Calculations with HSE06 in the unnamed code give the minimum direct gaps for the 11 crystals that contain cadmium in the table below. The atomic positions and cell shapes come from an earlier relaxation with PBEsol. The mean atomic mass is not a result of the calculations. It follows directly from the formula of each crystal. Whether all of these crystals can be made is not something these calculations reveal. Some exist only on paper.

| crystal | minimum direct gap (eV) | mean atomic mass (u) |
|---|---|---|
| Ga2CdTe4 (I-4) | 2.009 | 108.9 |
| CdCu2SnSe4 (I-42m) | 0.587 | 84.3 |
| Cd2Ge2Sb3P (C2) | 0.455 | 95.8 |
| CdSn5O6 (Cm) | 1.436 | 66.8 |
| CdO (wurtzite) | 1.112 | 64.2 |
| Cd5Te3Se2 (I-4m2) | 1.433 | 110.3 |
| Mg2Zn3CdO6 (R3) | 2.938 | 37.8 |
| CdPbSe2 (P3m1) | 2.303 | 119.4 |
| Cd5TeSeS3 (R3m) | 0.701 | 86.5 |
| Cd2SeS (P3m1) | 1.759 | 84.0 |
| Cd2Si2Sb3P (C2) | 1.122 | 84.7 |

If we sort the crystals by minimum direct gap, their mean atomic mass follows no clear pattern. The minimum direct gap is largest for Mg2Zn3CdO6, at 2.938 eV, and smallest for Cd2Ge2Sb3P, at 0.455 eV.